Calculated values of volume per atom and density for crystals that contain aluminium

For 12 crystals that contain aluminium, the following table gives the volume per atom and density. These values come from calculations with AM05, carried out in VASP. The mean atomic mass given in the table is not a result of the calculations but follows directly from the chemical formula.

```
crystal      structure  mean atomic mass (u)  volume per atom (Å³)  density (g/cm³)
LiAlTe2            R3m                    72                29.903              4.0
AlGaSbN           Pmm2                    58                18.381              5.3
AlCuS2           I-42d                    39                18.166              3.5
Nb6AlGa           Pm-3                    82                17.033              8.0
NbAl5           P6_322                    38                15.955              4.0
TaAl2             Cmmm                    78                15.782              8.2
AlPt3       Cu3Au type                   153                14.433             17.6
AlCuPt2          I-4m2                   120                13.797             14.5
Al2NiRu         P4/mmm                    53                12.518              7.1
TaAl2CoNi2        Amm2                    69                12.510              9.1
Al2GaInN4          I-4                    37                11.786              5.2
GaAlN2           I-42d                    31                10.905              4.7
```

On the whole, the density and the mean atomic mass rise together: where the density is higher, the mean atomic mass is mostly higher too, with some exceptions. Compare Al2NiRu with LiAlTe2: Al2NiRu has the higher density, 7.1 g/cm³ against 4.0 g/cm³, while its mean atomic mass of 53 u is lower than the 72 u of LiAlTe2. The heavier atoms of LiAlTe2 would on their own raise its density, yet LiAlTe2 is still less dense than Al2NiRu. This follows entirely from the space its atoms occupy: the volume per atom is 29.903 Å³, while that of Al2NiRu is 12.518 Å³. As density equals the mean atomic mass divided by the volume per atom, the greater volume outweighs the greater mass. The density ranges from 3.5 g/cm³ for AlCuS2 up to 17.6 g/cm³ for AlPt3, so these two crystals mark the lowest and the highest density in the table.